Calculated volume per atom and density of crystals of space group P4/mmm

Below are 7 crystals of space group P4/mmm, each with its volume per atom and density as calculated with r2SCAN in GPAW 26.7.0.

```json
[
  {"crystal": "NbVC2", "volume per atom (Å³)": 10.2, "density (g/cm³)": 6.82},
  {"crystal": "RbRu2BiO6", "volume per atom (Å³)": 12.2, "density (g/cm³)": 8.06},
  {"crystal": "AlAg", "volume per atom (Å³)": 16.5, "density (g/cm³)": 6.79},
  {"crystal": "AlSb", "volume per atom (Å³)": 25.4, "density (g/cm³)": 4.86},
  {"crystal": "InSn", "volume per atom (Å³)": 26.7, "density (g/cm³)": 7.26},
  {"crystal": "CdSb", "volume per atom (Å³)": 27.6, "density (g/cm³)": 7.03},
  {"crystal": "SrPb", "volume per atom (Å³)": 33.7, "density (g/cm³)": 7.26}
]
```

We find no clear link between the density and the volume per atom in this set. The density follows from the mean atomic mass over the volume per atom. For a mass in u and a volume in Å³, the factor 1.6605 converts the quotient to g/cm³.